For 11 crystals of space group Fd-3m that contain oxygen, the table gives band gap and lattice parameter a. The values come from r2SCAN+D3(BJ) calculations that I run in the unnamed plane-wave code. The column with the mean atomic mass needs no calculation beyond the formula.

```
crystal,mean atomic mass (u),band gap (eV),a (Å)
La2Hf2O7,67.89,4.779,10.748
Nd2Hf2O7,68.86,1.931,10.612
Sm2Hf2O7,69.97,1.121,10.552
Y2Zr2O7,42.93,3.386,10.465
TaAgO3,67.36,1.393,10.386
AgNbO3,49.75,1.324,10.382
Lu2Zr2O7,58.58,2.798,10.369
Sc2Zr2O7,34.94,2.291,10.172
VAgO3,41.36,0.922,9.829
AgPO3,37.37,1.415,9.151
TiO2,26.62,3.805,8.335
```

I see a tendency for the mean atomic mass to be higher in crystals whose lattice parameter a is larger. Compare La2Hf2O7 with Sm2Hf2O7. The lattice parameter a is 10.748 Å for La2Hf2O7 and 10.552 Å for Sm2Hf2O7. The mean atomic mass is 67.89 u and 69.97 u. So La2Hf2O7 has the larger lattice parameter a and yet the lower mean atomic mass. Of all the crystals here, La2Hf2O7 comes out with the largest lattice parameter a (10.748 Å), while TiO2 has the smallest (8.335 Å).